**Crystals that contain selenium: minimum optical phonon frequency and volume per atom**

For 14 crystals that contain selenium, minimum optical phonon frequency and volume per atom were calculated with Stillinger-Weber using LAMMPS 22 Jul 2025. The results are given below.

| crystal | structure | min. optical phonon at Γ (cm⁻¹) | volume per atom (Å³) |
|---|---|---|---|
| Cd4HgSe5 | I-4 | 82.2 | 27.77 |
| ZnCdTeSe | P3m1 | 69.0 | 27.84 |
| Hg5TeSe2S2 | R3m | 25.5 | 27.81 |
| Hg4TeSe3 | P3m1 | 28.9 | 29.46 |
| Zn4HgTe2Se3 | R3m | 30.7 | 25.77 |
| Hg5Te4Se | I-4m2 | 29.9 | 32.54 |
| Hg2TeSe | P-4m2 | 58.3 | 30.84 |
| Zn3Cd5Se7S | R3m | 25.9 | 25.35 |
| Cd2TeSe | Pmn2_1 | 59.5 | 30.70 |
| Cd6HgTe6Se | Cm | 43.2 | 32.98 |
| Zn2Hg2TeSeS2 | Pm | 60.5 | 25.33 |
| CdHg4Te4Se | I-4 | 52.5 | 32.58 |
| Zn6Se5S | P3m1 | 39.1 | 22.30 |
| ZnCd4Te3Se2 | Imm2 | 42.1 | 30.24 |

Minimum optical phonon frequency and volume per atom show no consistent connection in these data. The largest volume per atom in the table belongs to Cd6HgTe6Se (32.98 Å³), the smallest to Zn6Se5S (22.30 Å³). Of the crystals listed, 4 contain sulfur. Their mean volume per atom is 25.20 Å³, against 30.07 Å³ for the others.